The table lists the density of states near the Fermi level and work function of 15 films with (100) faces, calculated with WC in SIESTA. A prior relaxation with r2SCAN provided the crystal structures for these calculations.

\begin{tabular}{lrrrr}
\hline
crystal & crystal structure & film & DOS within 0.2 eV of the Fermi level (states/eV per atom) & work function (eV) \\
\hline
CsAgF3(100) & I4/mcm & 12.6 Å & 0.22 & 6.306 \\
NbWGe4(100) & C2/m & 12.5 Å & 0.57 & 4.155 \\
TiMoSi2(100) & Pmn2\_1 & 5.9 Å & 0.74 & 4.305 \\
Ba2Bi(100) & I4/mmm & 10.4 Å & 0.45 & 0.682 \\
Al6CuRu2(100) & C2/m & 12.5 Å & 0.37 & 3.756 \\
VRh8(100) & I4/mmm & 8.0 Å & 1.23 & 4.245 \\
GaNi7P2(100) & I4/mmm & 5.4 Å & 0.60 & 4.422 \\
InPd2(100) & Pnma & 11.3 Å & 0.40 & 4.286 \\
La2InNi2(100) & P4/mbm & 11.3 Å & 0.79 & 2.127 \\
WMo2(100) & Fmmm & 4.7 Å & 1.47 & 3.670 \\
TiTaSi2Ge2(100) & C2 & 6.4 Å & 0.55 & 4.217 \\
ZrTiSi3Ge(100) & C2 & 6.5 Å & 0.61 & 3.950 \\
Al5Ag(100) & C2/m & 14.0 Å & 0.39 & 3.891 \\
VO2(100) & Pnma & 18.5 Å & 0.40 & 5.609 \\
W2MoSi6(100) & Fmmm & 9.1 Å & 0.48 & 4.253 \\
\hline
\end{tabular}

The highest density of states near the Fermi level in the table belongs to WMo2(100) (1.47 states/eV per atom), the lowest to CsAgF3(100) (0.22 states/eV per atom). Sorting by work function gives no clear order in density of states near the Fermi level. In work function, VRh8(100) and W2MoSi6(100) are close, at 4.245 eV and 4.253 eV, yet in density of states near the Fermi level they are well apart, at 1.23 states/eV per atom and 0.48 states/eV per atom.